Below are calculated values for 6 crystals of space group Cmmm that contain carbon. The table gives the Poisson's ratio, longitudinal speed of sound and volume per atom, computed with MACE-MPA-0 in MACE. Whether every crystal in this list can be made is not shown by these calculations. Some are known only on paper.

```
crystal,Poisson's ratio,longitudinal speed of sound (km/s),volume per atom (Å³)
V4CN3,0.343,8.373,8.697
Ti2Cr2CN3,0.282,7.958,8.746
Zr6CN5,0.251,7.912,12.339
Zr3HfC2N2,0.218,7.843,12.424
HfTaNb2C4,0.244,7.541,11.588
Hf3TiC4,0.204,6.980,12.072
```

At the top of the range in volume per atom is Zr3HfC2N2, with 12.424 Å³. At the bottom is V4CN3, with 8.697 Å³. Crystals with a larger volume per atom mostly have a lower Poisson's ratio. Zr6CN5 and HfTaNb2C4 go against this. Zr6CN5 has a larger volume per atom (12.339 Å³ against 11.588 Å³), yet its Poisson's ratio is higher (0.251 against 0.244). The 3 crystals that contain hafnium have a mean volume per atom of 12.028 Å³. The others have a mean of 9.927 Å³.